Lattice parameter a and density of states at the Fermi level, computed for crystals of space group R3

We calculated lattice parameter a and density of states at the Fermi level for 7 crystals of space group R3 with PBE, using VASP 6.6.1, and put the results in the table below. The mean atomic mass is fixed by the formula alone and isn't an output of the calculations.

| crystal | a (Å) | DOS at the Fermi level (states/eV per atom) | mean atomic mass (u) |
|---|---|---|---|
| Cu2GeSnO6 | 5.22 | 0.591 | 41 |
| ZnCuSn2O6 | 5.37 | 0.482 | 46 |
| TiFe2BiO6 | 5.34 | 1.209 | 46 |
| Fe4Si3Ge | 6.37 | 0.934 | 48 |
| CdCuSn2O6 | 5.47 | 0.356 | 51 |
| TiRu2BiO6 | 5.22 | 1.092 | 55 |
| MgCdW2O6 | 5.04 | 0.549 | 60 |

The range of density of states at the Fermi level runs from 0.356 states/eV per atom for CdCuSn2O6 up to 1.209 states/eV per atom for TiFe2BiO6. As far as this table goes, lattice parameter a and density of states at the Fermi level look unrelated. With lattice parameter a at 5.37 Å and 5.34 Å, ZnCuSn2O6 and TiFe2BiO6 are practically twins there, but not in density of states at the Fermi level, where they have 0.482 states/eV per atom and 1.209 states/eV per atom.